### Table of Debye temperatures for crystals that contain tungsten

Debye temperatures of 12 crystals that contain tungsten, from PET-OMat-S calculations in UPET. Unlike the other columns, mean atomic mass follows directly from the formula.

| crystal | structure | mean atomic mass (u) | elastic Debye temperature (K) |
|---|---|---|---|
| TaW2Mo | C2/m | 161.15 | 326.1 |
| Ag3W5 | C2/m | 155.35 | 213.5 |
| ZrW | Cmmm | 137.53 | 178.3 |
| Cu3W4 | Fmm2 | 132.29 | 277.1 |
| NaLaW2Se8 | I-4 | 96.78 | 138.5 |
| Co6WMo | P4/mmm | 79.17 | 484.2 |
| ZrWN2 | Imm2 | 75.77 | 611.8 |
| CrW2MoN4 | P3m1 | 71.46 | 595.0 |
| VW2Si6 | C2/m | 65.24 | 596.6 |
| TaWMo2Si8 | Cmm2 | 65.11 | 604.6 |
| Cr2WMoN4 | P3m1 | 54.98 | 685.6 |
| Al10WMo | P312 | 45.80 | 597.7 |

Cr2WMoN4 tops the table in Debye temperature with 685.6 K, and NaLaW2Se8 comes last with 138.5 K. Where mean atomic mass is higher, Debye temperature is mostly lower. TaW2Mo and NaLaW2Se8 go against this. TaW2Mo has the higher mean atomic mass (161.15 u against 96.78 u) but a higher Debye temperature (326.1 K against 138.5 K). The same holds for ZrWN2 against VW2Si6, where the mean atomic mass is higher for ZrWN2 (75.77 u against 65.24 u) while the Debye temperature is higher (611.8 K against 596.6 K). Averaged over the 3 crystals that contain nitrogen, Debye temperature is 630.8 K. The remaining crystals average 379.6 K.